For 7 films with (110) faces, minimum direct gap, mean nearest-neighbour distance and ionisation energy were calculated with r2SCAN using GPAW 26.7.0 and are tabulated below.

```
crystal       crystal structure    film  minimum direct gap (eV)  mean nearest-neighbour distance (Å)  ionisation energy (eV)
InAs(110)           zinc blende   8.6 Å                    1.162                                 2.62                    5.14
Cs2IBr(110)              P4/mmm  12.4 Å                    4.373                                 3.76                    5.34
BeSiAs2(110)              I-42d   7.5 Å                    1.257                                 2.26                    5.48
Li2S(110)          antifluorite   8.1 Å                    4.106                                 2.41                    5.62
AlP(110)            zinc blende   5.8 Å                    0.835                                 2.34                    5.77
BeS(110)            zinc blende  20.7 Å                    3.756                                 2.09                    6.73
HfO2(110)              P4_2/mnm  13.8 Å                    4.356                                 2.02                    7.68
```

Where the ionisation energy is higher, the mean nearest-neighbour distance is mostly smaller. Cs2IBr(110) is an exception: its ionisation energy is higher than that of InAs(110) (5.34 eV against 5.14 eV), yet its mean nearest-neighbour distance is larger (3.76 Å against 2.62 Å).